## Computed change in volume per atom, substitution energy and gap between filled and empty levels across point defects in crystals that contain sulfur

None of the values below were measured. The change in volume per atom, substitution energy and gap between filled and empty levels of these 7 point defects in crystals that contain sulfur were calculated with HSE06+D3(BJ) in the unnamed code.

| crystal | crystal structure | defect | change in volume (%) | substitution energy (eV) | gap between filled and empty levels (eV) |
|---|---|---|---|---|---|
| HfS3 | P2_1/m | Sb-doped, cell of 32 atoms | 2.0 | 4.114 | 0.55 |
| Hf2PtS6 | P-3m1 | As-doped, cell of 36 atoms | −0.7 | 3.269 | 0.00 |
| SnS2 | P6_3mc | Cd-doped, cell of 54 atoms | −0.2 | 2.767 | 0.36 |
| TiS2 | CdI2 type | Sb-doped, cell of 27 atoms | −0.4 | 2.707 | 0.00 |
| Zn2In2S5 | R3m | Cd-doped, cell of 36 atoms | 1.1 | 0.431 | 1.21 |
| GeS2 | P4_2/nmc | Sn-doped, cell of 24 atoms | 2.2 | 0.034 | 2.32 |
| NbS3 | P-1 | Zr-doped, cell of 32 atoms | −0.7 | −1.242 | 0.00 |

As a rule, gap between filled and empty levels and change in volume per atom rise together in this table. Not every pair fits. With a gap between filled and empty levels of 1.21 eV, Cd-doped Zn2In2S5 is ahead of Sb-doped HfS3 at 0.55 eV, but its change in volume per atom of 1.1 % is smaller than the 2.0 % of Sb-doped HfS3.

In these figures, the defects carry no charge, and atoms are exchanged with the pure elements.